**Maximum atomic spin moments, computed for crystals that contain titanium**

Calculations with PBEsol in GPAW 26.7.0 gave the maximum atomic spin moments of 13 crystals that contain titanium shown in the table. Mean atomic masses are obtained from the formulas and are independent of the calculations.

```
crystal              max. spin moment of an atom (μB)  mean atomic mass (u)
Ti2Cr2CN3 (Cmm2)                                 1.97                 31.72
ZrTi2NbO8 (P-4m2)                                0.26                 33.99
Y2TiAlO6 (Fm-3m)                                 0.21                 34.87
Ti2NbVCr2N6 (P-3m1)                              2.19                 35.63
Ti3CrC2 (P6_3/mmc)                               2.04                 36.60
TiAl2BiO6 (R32)                                  0.82                 40.68
TiMoS4 (P-4m2)                                   1.19                 45.34
Hf2TiVO8 (Pm)                                    0.91                 48.65
TiTaAl3Co (Amm2)                                 0.63                 61.45
TiNbCoRu (Imma)                                  1.24                 75.19
TiTaCo2 (P4/mmm)                                 0.88                 86.67
TiTaCoRu (P4mm)                                  1.08                 97.20
Sr2TiVTe6 (P-3m1)                                1.14                103.96
```

Mean atomic mass and maximum atomic spin moment show no clear relation in this table. Maximum atomic spin moment ranges from 0.21 μB for Y2TiAlO6 to 2.19 μB for Ti2NbVCr2N6. Mean maximum atomic spin moment: 2.07 μB for the 3 crystals that contain chromium, 0.84 μB for the rest.